For each of 13 crystals of four elements, the table gives volume per atom, formation energy and net spin moment per atom. The values come from calculations with PBE+U, carried out in VASP 6.6.1.

```
crystal                 volume per atom (Å³)  formation energy (eV/atom)  net moment per atom (μB)
ScV2CrO8 (C2/m)                        12.92                      -2.703                      0.25
ScMn4B3O10 (Cm)                        10.85                      -2.657                      0.00
RbVB2O6 (Pmn2_1)                       14.44                      -2.616                      0.00
Li3Co3OF7 (Cm)                         11.17                      -2.531                      0.21
Mn3CuP4O16 (Pm)                        12.64                      -2.301                      0.50
Mn8ZnCo3O16 (P-4m2)                    11.14                      -1.857                      0.11
KVAgO3 (Cmcm)                          15.75                      -1.821                      0.17
Na2Mn4Zn2O7 (P4_2/mnm)                 13.83                      -1.786                      0.00
Ca2CdCo3O6 (Fmmm)                      13.51                      -1.759                      0.00
Zn3CrFe8O16 (C222)                     11.20                      -1.740                      1.29
CsLi2FeO3 (Pmmn)                       18.96                      -1.722                      0.00
NiAgAsO4 (Cmcm)                        12.31                      -1.266                      0.00
SrEu2Ni6As6 (Immm)                     17.66                      -0.678                      0.94
```

Sorting the entries by net spin moment per atom does not bring the volume per atom into any clear order.